### Transverse speed of sound, density, band gap and volume per atom for a set of crystals of space group F-43m

Calculations with PBEsol in SIESTA provide the transverse speed of sound, density, band gap and volume per atom of the 9 crystals of space group F-43m shown in the table below.

```
crystal    transverse speed of sound (km/s)  density (g/cm³)  band gap (eV)  volume per atom (Å³)
MgZnGa4O8                             3.792              5.6            2.8                 10.55
Li2AlRu                               3.060              4.4            0.0                 13.26
MgIn4CdO8                             2.763              6.3            1.3                 13.63
Zn4TeO7                               2.445              5.2            0.0                 13.42
CsKPdF6                               1.507              4.1            2.2                 17.64
RbKWCl6                               1.504              3.7            0.0                 25.88
LiInPtSn                              1.480             10.1            0.0                 17.96
TlAgGeF6                              1.100              5.4            2.8                 17.16
KGaIn2                                0.730              5.4            0.0                 25.94
```

At the extremes of the table are MgZnGa4O8, whose transverse speed of sound of 3.792 km/s is the highest transverse speed of sound listed, and KGaIn2, whose transverse speed of sound of 0.730 km/s is the lowest transverse speed of sound. The table shows a broad inverse tendency: where the transverse speed of sound is higher, the volume per atom is usually smaller. RbKWCl6 departs from this trend. Its transverse speed of sound is higher than that of TlAgGeF6 (1.504 km/s against 1.100 km/s), yet its volume per atom is larger (25.88 Å³ against 17.16 Å³). Of the crystals in the table, 3 contain oxygen. Their mean transverse speed of sound is 3.000 km/s, while that of the remaining crystals is 1.563 km/s.